## Values of density and mean nearest-neighbour distance obtained for crystals of three elements

Using UPET 0.3.1 with PET-MAD-S 1.6, the density and mean nearest-neighbour distance were computed for 7 crystals of three elements. The table below summarises the results. Unlike the other columns, the mean atomic mass was taken from the formula rather than calculated.

| crystal | structure | density (g/cm³) | mean atomic mass (u) | mean nearest-neighbour distance (Å) |
|---|---|---|---|---|
| Al3Pd4Sn | R3 | 8.4 | 78 | 2.60 |
| BaCuTe2 | P4/nmm | 6.1 | 114 | 2.83 |
| ZnSe2C2 | Pc | 5.2 | 49 | 1.83 |
| Al4P3N | P-43m | 2.6 | 27 | 2.13 |
| Mg5TeS4 | R3m | 2.5 | 38 | 2.48 |
| Ti4Si3Ge | P2/m | 4.9 | 44 | 2.60 |
| In2SbAs | P3m1 | 5.6 | 107 | 2.69 |

The largest mean nearest-neighbour distance in the table was that of BaCuTe2 (2.83 Å), and the smallest was that of ZnSe2C2 (1.83 Å). On the whole, where the mean nearest-neighbour distance was larger, the mean atomic mass was higher too. This tendency did not hold for Mg5TeS4 and ZnSe2C2. Although Mg5TeS4 had the larger mean nearest-neighbour distance (2.48 Å against 1.83 Å), its mean atomic mass of 38 u was lower than the 49 u of ZnSe2C2.